### Crystals with the Heusler structure: elastic constant C11 and lattice parameter a

For 12 crystals with the Heusler structure, the elastic constant C11 and lattice parameter a given here were computed at the PET-MAD-S 1.6 level using UPET.

```
crystal	C11 (GPa)	a (Å)
Sr2LaIn	5.90	8.34
Mg2AgSb	51.52	6.95
LiHg2Bi	32.25	7.36
ScAuPb2	32.70	7.29
LiIn2Bi	18.08	7.53
LiGaAg2	87.44	6.30
InCuAu2	117.58	6.47
Li2CuSb	28.75	6.31
LiTl2Bi	18.49	7.74
Ti2TaW	123.13	6.44
NbWMo2	318.27	6.39
SrLa2In	32.29	8.11
```

Taken as a whole, the entries with a larger lattice parameter a show a lower elastic constant C11 in most cases. Mg2AgSb and Li2CuSb run counter to this tendency. Mg2AgSb has the larger lattice parameter a of the two, 6.95 Å against 6.31 Å, but a higher elastic constant C11, 51.52 GPa against 28.75 GPa. A further exception is Ti2TaW compared with LiGaAg2: the lattice parameter a of Ti2TaW is larger (6.44 Å against 6.30 Å), yet its elastic constant C11 is higher (123.13 GPa against 87.44 GPa). With lattice parameters a of 6.44 Å and 6.39 Å, Ti2TaW and NbWMo2 are nearly alike in this respect, but their elastic constants C11, 123.13 GPa and 318.27 GPa, are clearly apart. The largest lattice parameter a in the table belongs to Sr2LaIn (8.34 Å), and the smallest to LiGaAg2 (6.30 Å).